Crystals of space group R3: calculated band gaps

Calculations with PBEsol0, carried out in VASP, provide the band gaps of the 12 crystals of space group R3 listed below. The geometries were taken from an earlier relaxation with PBEsol. The mean atomic mass is included for reference. It is determined by the formula, not by the calculations.

| crystal | band gap (eV) | mean atomic mass (u) |
|---|---|---|
| Zn2GeSnO6 | 3.927 | 41.8 |
| AlBi3O6 | 3.937 | 75.0 |
| ScIn3O6 | 4.339 | 48.5 |
| KLiNb2O6 | 4.816 | 32.8 |
| Mg2GeSnO6 | 4.939 | 33.6 |
| AlGa2InO6 | 5.066 | 37.7 |
| Mg2TiGeO6 | 5.670 | 26.5 |
| ScGa3O6 | 5.772 | 35.0 |
| Mg2TiSiO6 | 5.974 | 22.1 |
| Mg2HfTiO6 | 6.223 | 37.1 |
| Mg2ZrTiO6 | 6.320 | 28.4 |
| ScAl3O6 | 7.891 | 22.2 |

The largest band gap in the table belongs to ScAl3O6 (7.891 eV). The smallest belongs to Zn2GeSnO6 (3.927 eV). As a rule, though not without exceptions, the crystals with the higher mean atomic mass are those with the smaller band gap. One exception is Mg2HfTiO6, compared with KLiNb2O6. Although the mean atomic mass of Mg2HfTiO6 is higher (37.1 u against 32.8 u), its band gap (6.223 eV) is larger than that of KLiNb2O6 (4.816 eV). Mg2TiSiO6 and ScAl3O6 have almost equal mean atomic masses, 22.1 u and 22.2 u. Their band gaps, however, are clearly different: 5.974 eV and 7.891 eV.